Below you will find 13 crystals that contain yttrium, each with its elastic constant C44, shear modulus and elastic constant C11. These numbers were calculated, not measured: the method is PBEsol, and the program is the unnamed code.

| crystal | structure | C44 (GPa) | shear modulus (GPa) | C11 (GPa) |
|---|---|---|---|---|
| La3YO | Pm-3m | 38.76 | 32.90 | 92.2 |
| BaYSe2F | P4/mmm | 19.20 | 32.93 | 128.5 |
| YZn | CsCl type | 46.98 | 34.99 | 96.8 |
| YSb | rock salt | 22.52 | 36.93 | 163.2 |
| Y6Al2C | Fm-3m | 49.52 | 45.39 | 116.0 |
| YAlN2 | P-6m2 | 118.09 | 53.21 | 201.2 |
| YGa2 | P6/mmm | 62.90 | 58.75 | 190.6 |
| Y2GaInO6 | R3 | 61.95 | 59.24 | 276.2 |
| YP | rock salt | 45.40 | 61.76 | 220.6 |
| YGaO3 | P6_3cm | 102.30 | 76.46 | 232.9 |
| Ba2YNbO6 | P4/mmm | 57.55 | 77.97 | 283.6 |
| YTaSi2O8 | I-4m2 | 93.97 | 98.46 | 404.8 |
| Y2ScAlN4 | R3m | 122.22 | 113.61 | 341.8 |

The highest shear modulus belongs to Y2ScAlN4 (113.61 GPa), and the lowest to La3YO (32.90 GPa). Crystals with a higher shear modulus mostly have a higher elastic constant C11 as well. Here is one case that does not fit: the shear modulus is 34.99 GPa for YZn and 32.93 GPa for BaYSe2F, while the elastic constant C11 is 96.8 GPa for YZn and 128.5 GPa for BaYSe2F, so YZn has the lower elastic constant C11 of the two.